Table of crystals that contain antimony: formation energy and mean nearest-neighbour distance

With r2SCAN in the unnamed code, the formation energy and mean nearest-neighbour distance were calculated for 10 crystals that contain antimony. The results are listed in the table. The mean atomic mass is fixed by the formula. It is not obtained from the calculations.

| crystal | structure | formation energy (eV/atom) | mean atomic mass (u) | mean nearest-neighbour distance (Å) |
|---|---|---|---|---|
| NbAl2SbO8 | Cm | −2.64 | 33 | 1.8550 |
| Ti5AlSb2 | I4/mcm | −0.58 | 64 | 2.7091 |
| Si3Sb4 | Fd-3m | 0.41 | 82 | 2.6514 |
| AlIn2Sb2N | P3m1 | −0.03 | 86 | 2.3803 |
| Al3Ga4Sb7 | R3m | −0.24 | 87 | 2.6598 |
| In5Sb2P3 | Imm2 | −0.29 | 91 | 2.6084 |
| GaInSbAs | P222_1 | −0.28 | 95 | 2.5905 |
| SrCaCd4Sb4 | C2/m | −0.62 | 106 | 2.9646 |
| GaIn7Sb7N | Cm | −0.11 | 109 | 2.6225 |
| DyNiSb | half-Heusler | −0.80 | 114 | 2.7388 |

Between mean nearest-neighbour distance and formation energy, no clear connection appears in this table. The formation energy ranges from −2.64 eV/atom for NbAl2SbO8 to 0.41 eV/atom for Si3Sb4.